## Calculated minimum direct gaps for crystals that contain magnesium

Using VASP and HSE03, the minimum direct gaps were calculated for 12 crystals that contain magnesium, as listed in the table below. The structures used here come from an earlier relaxation with PBEsol. Keep in mind that the mean atomic mass comes straight from the formula, not from the calculations.

| crystal | structure | mean atomic mass (u) | minimum direct gap (eV) |
|---|---|---|---|
| MgO | wurtzite | 20.15 | 4.825 |
| Mg2TeSe | R3m | 63.80 | 2.409 |
| Mg2SeS | P-4m2 | 39.91 | 3.633 |
| MgSnPbSe3 | P3m1 | 97.85 | 0.486 |
| MgZnHF3 | Cmcm | 24.61 | 6.983 |
| KNaMg2As2 | P4mm | 43.42 | 1.549 |
| MgAl2S4 | spinel | 29.50 | 3.312 |
| MgZnO2 | P4/mmm | 30.42 | 4.383 |
| MgPbSeS | P3m1 | 85.63 | 2.215 |
| MgSc2In2CdO8 | Pm | 41.73 | 3.015 |
| Mg2SeS | P3m1 | 39.91 | 3.675 |
| MgSe | rock salt | 51.64 | 3.416 |

MgZnHF3 has the largest minimum direct gap in the table, at 6.983 eV, and MgSnPbSe3 the smallest, at 0.486 eV. A higher mean atomic mass tends to come with a smaller minimum direct gap in this table. Mg2SeS (P3m1) and MgAl2S4 go against this: Mg2SeS (P3m1) has a mean atomic mass of 39.91 u and MgAl2S4 one of 29.50 u, but the minimum direct gap is 3.675 eV for Mg2SeS (P3m1) and 3.312 eV for MgAl2S4, so that of Mg2SeS (P3m1) is larger. Mg2TeSe and KNaMg2As2 are a further exception. Mg2TeSe has the higher mean atomic mass (63.80 u against 43.42 u), yet its minimum direct gap is larger (2.409 eV against 1.549 eV).

These results do not settle whether each crystal can be made in practice, and some of the crystals are purely hypothetical.